### Overview of formation energy and maximum atomic spin moment for crystals of three elements

This page gives calculated formation energy and maximum atomic spin moment for 8 crystals of three elements. The calculations were done in VASP 6.6.1 at the PBE+U level. Unlike the other columns, the mean atomic mass needs no calculation beyond the formula.

```
crystal	structure	formation energy (eV/atom)	max. spin moment of an atom (μB)	mean atomic mass (u)
EuMgNi	P2_13	-0.02	6.75	78.32
Na6Cr2O7	Pc	-1.92	2.00	23.60
Li2Fe2O3	P4_32_12	-1.72	3.66	24.80
FeSbO4	I4_1md	-1.84	4.30	40.27
GdIn3Au3	Pmmn	-0.43	6.95	156.09
In4Fe2O9	Pbam	-1.65	4.26	47.66
V2Te2O9	Fdd2	-1.92	0.00	38.54
MgMn2F8	I422	-2.96	3.85	26.02
```

The maximum atomic spin moment ranges from 0.00 μB for V2Te2O9 up to 6.95 μB for GdIn3Au3. There is a rough trend that the mean atomic mass is higher where the maximum atomic spin moment is larger. Li2Fe2O3 and V2Te2O9 do not follow this. The maximum atomic spin moment of Li2Fe2O3 is larger (3.66 μB versus 0.00 μB), but its mean atomic mass of 24.80 u is lower than the 38.54 u of V2Te2O9. Crystals that contain oxygen (5 of them) have a mean maximum atomic spin moment of 2.84 μB, compared with 5.85 μB for the others.